# Volume per atom, formation energy and density of crystals that contain magnesium

We list below the volume per atom, formation energy and density of 18 crystals that contain magnesium. None of these numbers is measured: all come from SevenNet-l3i5 calculations run in SevenNet.

<table>
<tr><th>crystal</th><th>volume per atom (Å³)</th><th>formation energy (eV/atom)</th><th>density (g/cm³)</th></tr>
<tr><td>MgSe (rock salt)</td><td>20.9</td><td>−1.215</td><td>4.104</td></tr>
<tr><td>MgZnSi2P4 (P2_1)</td><td>20.4</td><td>−0.376</td><td>2.745</td></tr>
<tr><td>Mg2Co (P6_222)</td><td>17.1</td><td>0.070</td><td>3.490</td></tr>
<tr><td>Ba3Mg2ZnB3O9F3 (R3)</td><td>14.1</td><td>−2.847</td><td>4.260</td></tr>
<tr><td>MgIn2O4 (spinel)</td><td>13.3</td><td>−1.882</td><td>5.678</td></tr>
<tr><td>MgHfIn2O6 (P-6m2)</td><td>13.1</td><td>−2.184</td><td>6.701</td></tr>
<tr><td>LaMgScO4 (I4mm)</td><td>12.6</td><td>−2.958</td><td>5.122</td></tr>
<tr><td>MgZn3SnO6 (R3m)</td><td>12.3</td><td>−1.627</td><td>5.319</td></tr>
<tr><td>MgO (zinc blende)</td><td>12.3</td><td>−2.593</td><td>2.719</td></tr>
<tr><td>Mg4ZrHfO8 (C2/m)</td><td>12.1</td><td>−2.968</td><td>4.837</td></tr>
<tr><td>MgGeN2 (Pna2_1)</td><td>12.1</td><td>−0.620</td><td>4.288</td></tr>
<tr><td>MgTa2O6 (P4_2/mnm)</td><td>11.8</td><td>−2.861</td><td>7.566</td></tr>
<tr><td>MgSnO3 (R-3)</td><td>11.7</td><td>−2.078</td><td>5.403</td></tr>
<tr><td>MgTi2O5 (Cmcm)</td><td>11.7</td><td>−3.003</td><td>3.552</td></tr>
<tr><td>MgSb2O6 (P4_2/mnm)</td><td>11.6</td><td>−1.758</td><td>5.763</td></tr>
<tr><td>MgZnO2 (C2/m)</td><td>9.9</td><td>−2.005</td><td>5.090</td></tr>
<tr><td>Mg2SiO4 (I4/mmm)</td><td>9.4</td><td>−2.431</td><td>3.562</td></tr>
<tr><td>MgFeB4 (P6/mmm)</td><td>8.1</td><td>−0.211</td><td>4.196</td></tr>
</table>

Knowing the formation energy of a crystal in this table tells us little about its volume per atom.